The table lists the mean nearest-neighbour distance and elastic constant C44 of 7 crystals that contain selenium. All values were calculated with PBEsol in the unnamed code.

```
crystal            mean nearest-neighbour distance (Å)  C44 (GPa)
Sr5TeSe4 (I4/m)                                 3.0765      19.62
MgCd5SeS5 (P31m)                                2.5017      14.76
Mg3ZnSe4 (P-43m)                                2.5007      24.59
LiTaSe3 (R3c)                                   2.4857      15.96
BeCd5Se3S3 (P3m1)                               2.4556      15.24
InCuSe2 (I-42d)                                 2.4491      32.35
Mg2Be2TeSe3 (R3m)                               2.3735      16.51
```

No crystal in the table has an elastic constant C44 above that of InCuSe2, which is 32.35 GPa. None has an elastic constant C44 below that of MgCd5SeS5, which is 14.76 GPa. Sorting these crystals by elastic constant C44 gives no clear pattern in the mean nearest-neighbour distance. Calculations of this kind do not show whether these crystals can be made. Some of them exist only on paper.